The band gap, surface energy and ionisation energy of 11 films that contain indium are given below. These values come from calculations with PBE in SIESTA 5.4.2.

```
crystal           crystal structure    film  band gap (eV)  surface energy (J/m²)  ionisation energy (eV)
InBP2(11-20)                   P3m1   7.2 Å           0.64                  0.060                    4.73
Cs6InAs3(010)                P2_1/m   6.5 Å           0.61                  0.183                    1.13
GaInSbAs(11-20)                P3m1   4.4 Å           1.54                  0.264                    5.08
GaInAs2(11-20)                  R3m   4.2 Å           1.67                  0.396                    5.10
GaInAsN(11-20)                 P3m1   3.8 Å           1.78                  0.404                    5.30
GaIn5As6(010)                    Cm  13.0 Å           0.57                  0.481                    4.77
In3AsPN(11-20)                 P3m1   6.1 Å           0.41                  0.496                    4.72
AlGaInP3(11-20)                P3m1   4.0 Å           2.08                  0.573                    5.63
In2CS(11-20)                    R3m   7.7 Å           0.61                  0.764                    4.75
ScInN2(010)                    Pmmn   9.1 Å           1.24                  0.945                    4.02
ScGaIn2O6(11-20)              P-6m2   5.1 Å           1.54                  1.213                    5.57
```

For AlGaInP3(11-20) the ionisation energy is 5.63 eV, the highest value in the table. For Cs6InAs3(010) it is 1.13 eV, the lowest value. Compare any two crystals in the table. In most cases, the one with the higher ionisation energy also has the larger band gap. GaIn5As6(010) and ScInN2(010) run against this tendency. Although GaIn5As6(010) has the higher ionisation energy (4.77 eV, compared with 4.02 eV for ScInN2(010)), its band gap of 0.57 eV is smaller than the 1.24 eV of ScInN2(010). Likewise, In3AsPN(11-20) does not follow the tendency when set beside Cs6InAs3(010). Its ionisation energy of 4.72 eV is higher than the 1.13 eV of Cs6InAs3(010). Its band gap of 0.41 eV is nevertheless smaller than the 0.61 eV of Cs6InAs3(010). Some crystals here contain gallium, namely 6 of them. Their ionisation energy averages 5.24 eV. The rest average 3.87 eV.